We calculated elastic constant C11, density of states near the Fermi level and bulk modulus for 10 crystals of space group Fm-3m with PBEsol, using VASP. The table gives the results.

| crystal | C11 (GPa) | DOS within 0.2 eV of the Fermi level (states/eV per atom) | bulk modulus (GPa) |
|---|---|---|---|
| Ir7Sb | 520 | 0.78 | 336.5 |
| CsLaTa2O6 | 388 | 0.29 | 204.2 |
| Ba2TiMoO6 | 335 | 0.32 | 185.9 |
| InW3 | 256 | 0.78 | 251.4 |
| Fe3Pd | 234 | 0.98 | 196.4 |
| LiPd7 | 225 | 1.47 | 176.9 |
| NiCu7 | 217 | 0.32 | 173.3 |
| Zn6Mo | 149 | 0.73 | 111.2 |
| Li3Ge | 48 | 0.32 | 34.8 |
| Li3In | 35 | 0.39 | 26.5 |

Where the bulk modulus is higher, the elastic constant C11 is mostly higher as well. Against this tendency, InW3 has a higher bulk modulus than CsLaTa2O6 (251.4 GPa against 204.2 GPa) and still a lower elastic constant C11 (256 GPa against 388 GPa). Separating the 3 crystals that contain lithium gives a mean bulk modulus of 79.4 GPa for them and 208.4 GPa for the rest. Of the crystals listed, Ir7Sb has the highest bulk modulus (336.5 GPa) and Li3In the lowest bulk modulus (26.5 GPa).